**Table: minimum direct gaps for crystals that contain oxygen**

We calculate minimum direct gaps for 16 crystals that contain oxygen with r2SCAN, using VASP 6.6.1, and list them below. A prior relaxation with PBE supplies the structures used here. Unlike the other values, the mean atomic mass follows directly from the formula.

```
crystal,structure,mean atomic mass (u),minimum direct gap (eV)
Li2SbOF5,P3_1,27.4,3.111
ZrTi3O8,Cm,30.2,3.354
Si2GeSnO8,Pmmm,31.3,2.495
TiGe3O8,C2/m,32.8,2.321
MgSnO3,I4/mcm,38.2,2.317
SiGe2Sn3O12,P2,40.1,2.854
LaAl2SbO6,R32,41.1,2.109
ScInO3,R3c,41.6,3.256
GeSnO4,P-42_1m,42.6,1.311
Sr3HfTi2O9,P4/mmm,45.4,2.535
Sr2ZrO4,I4/mmm,47.2,3.864
HfSiSn2O8,C2/m,47.7,2.797
LuTa2AlO8,P2,57.7,4.338
GaInAg2O4,P-6m2,58.0,1.458
BaSrO2,P4/mmm,64.2,2.662
BaHf2SnO6,P4/mmm,70.9,3.505
```

The table shows no consistent connection between mean atomic mass and minimum direct gap. The crystals LuTa2AlO8 and GaInAg2O4 have nearly the same mean atomic mass, 57.7 u and 58.0 u, but clearly different minimum direct gaps, 4.338 eV and 1.458 eV.